## Films with (100) faces: minimum direct gap, electron affinity and mean nearest-neighbour distance

The values below are calculated with LDA in the unnamed code and cover the minimum direct gap, electron affinity and mean nearest-neighbour distance of 11 films with (100) faces.

```
crystal           crystal structure    film  minimum direct gap (eV)  electron affinity (eV)  mean nearest-neighbour distance (Å)
Sc2SeS2(100)                  I-4m2   7.5 Å                    0.425                     5.4                                2.450
GaIn3Te4(100)                 I-42m   8.2 Å                    0.507                     4.7                                2.814
Te5Se(100)                       C2  11.8 Å                    0.665                     4.7                                2.722
Al2GaInN4(100)                  I-4   4.5 Å                    0.870                     3.8                                1.790
Bi2SeO2(100)                 I4/mmm   7.7 Å                    1.543                     3.7                                2.294
Cs2TiIBrCl4(100)               I4mm   3.7 Å                    1.608                     4.8                                2.616
CeO2(100)                  I4_1/amd   6.4 Å                    1.677                     3.7                                2.118
Sr2HfSnO6(100)                 I4/m   8.5 Å                    2.596                     3.7                                2.085
SiGeN2O(100)                   P2_1  19.1 Å                    3.286                     3.9                                1.677
Sr2ZrTiO6(100)                 I4/m   5.6 Å                    3.661                     2.1                                1.986
HfO2(100)                  P4_2/nmc  19.5 Å                    3.691                     2.2                                2.029
```

Of all crystals listed, GaIn3Te4(100) shows the largest mean nearest-neighbour distance, at 2.814 Å, while SiGeN2O(100) shows the smallest, at 1.677 Å. The minimum direct gap mostly decreases as the mean nearest-neighbour distance increases: a larger mean nearest-neighbour distance usually comes with a smaller minimum direct gap. CeO2(100) departs from this trend: its mean nearest-neighbour distance is larger than that of Al2GaInN4(100) (2.118 Å against 1.790 Å), yet its minimum direct gap is larger (1.677 eV against 0.870 eV).